### Density and formation energy calculated for crystals that contain molybdenum

For 9 crystals that contain molybdenum, the density and formation energy are given in the following table. The values were obtained from calculations with HSE06 in the unnamed plane-wave code. The mean atomic mass is not calculated in the same way as the other columns. It is obtained from the formula alone.

| crystal | structure | density (g/cm³) | mean atomic mass (u) | formation energy (eV/atom) |
|---|---|---|---|---|
| WMoSe6 | P4/n | 5.03 | 94 | -0.1715 |
| VMoSi2Ge2 | Aem2 | 7.04 | 58 | -0.2994 |
| TiNb2MoN4 | P3m1 | 7.88 | 48 | -1.0411 |
| Mo3Si | Pm-3n | 9.15 | 79 | -0.3400 |
| Mo3Ge | Pm-3n | 10.11 | 90 | -0.1715 |
| Mo3Sn | Pm-3n | 10.38 | 102 | 0.0659 |
| IrMo3 | Pm-3n | 13.21 | 120 | -0.0520 |
| TiTa8NbMo2 | P-1 | 14.05 | 148 | -0.0653 |
| W3MoN4 | P-6m2 | 14.60 | 88 | -0.0871 |

The highest density in the table is found for W3MoN4 (14.60 g/cm³), and the lowest density for WMoSe6 (5.03 g/cm³). It can be seen that formation energy and density mostly rise together: the crystals with a higher formation energy usually have a higher density. An exception to this tendency is formed by Mo3Sn and W3MoN4. The formation energy of Mo3Sn is higher (0.0659 eV/atom against -0.0871 eV/atom), yet its density (10.38 g/cm³) is lower than that of W3MoN4 (14.60 g/cm³). A single element is replaced by the next one down its group in the series Mo3Si 9.15 g/cm³, Mo3Ge 10.11 g/cm³, Mo3Sn 10.38 g/cm³. At each step, the density rises.